**Calculated effective hole mass and band gap of crystals of three elements**

We calculate the effective hole mass and band gap of 8 crystals of three elements with PBEsol in Quantum ESPRESSO, and the following table reports the results. All structures enter these calculations after a prior relaxation with PBE. The mean atomic mass does not come from the calculations. It follows directly from the formula.

| crystal | hole mass (mₑ) | mean atomic mass (u) | band gap (eV) |
|---|---|---|---|
| B4P3N (P-43m) | 0.3 | 18.77 | 0.5 |
| YNbO4 (P-4m2) | 1.4 | 40.97 | 1.7 |
| Ga3As2P (P3m1) | 0.1 | 65.00 | 0.5 |
| Y3NbO7 (Cmcm) | 2.0 | 42.87 | 2.9 |
| La2ZnO4 (Cmce) | 0.7 | 58.17 | 2.2 |
| RbAlO2 (Pna2_1) | 1.9 | 36.11 | 3.6 |
| CsReS4 (I4_1/amd) | 1.1 | 74.56 | 1.1 |
| Rb3BrCl2 (P-3m1) | 1.5 | 67.87 | 4.3 |

Crystals with a larger effective hole mass mostly have a larger band gap as well. One exception concerns Y3NbO7 and Rb3BrCl2: Y3NbO7 has the larger effective hole mass, 2.0 mₑ compared with 1.5 mₑ, but its band gap, 2.9 eV, is smaller than the 4.3 eV of Rb3BrCl2. For the effective hole mass, Y3NbO7 marks the upper end of the table at 2.0 mₑ, and Ga3As2P marks the lower end at 0.1 mₑ.